## A table of crystals that contain tantalum with their elastic constant C13, volume per atom and elastic constant C44

In this exercise we examine 7 crystals that contain tantalum. The table reports their elastic constant C13, volume per atom and elastic constant C44, each calculated with PET-OMat-S as implemented in UPET 0.3.1.

| crystal | C13 (GPa) | volume per atom (Å³) | C44 (GPa) |
|---|---|---|---|
| Ta2Al3 (P4/m) | 99.92 | 16.5 | 101 |
| Ta3V2CrC6 (P-6) | 160.33 | 10.9 | 127 |
| Ta2VC3 (I4/mmm) | 152.45 | 10.6 | 155 |
| TaVO4 (P-42_1m) | 144.37 | 11.5 | 70 |
| Ta2Mo3CN4 (P3m1) | 201.98 | 10.6 | 163 |
| Ta5P6 (P6_3/mcm) | 74.67 | 16.8 | 88 |
| TiTaMn2O6 (R3) | 100.23 | 11.8 | 43 |

The elastic constant C44 ranges from 43 GPa for TiTaMn2O6 to 163 GPa for Ta2Mo3CN4. A general tendency may be observed here: the higher the elastic constant C44, the smaller, as a rule, the volume per atom.

Consider, as a counterexample, Ta2Al3 and TaVO4. The elastic constant C44 is 101 GPa for Ta2Al3 and 70 GPa for TaVO4, whereas the volume per atom is 16.5 Å³ and 11.5 Å³, so the volume per atom of Ta2Al3 is larger despite its higher elastic constant C44. The mean elastic constant C44 is 148 GPa among the 3 crystals that contain carbon and 76 GPa among the rest.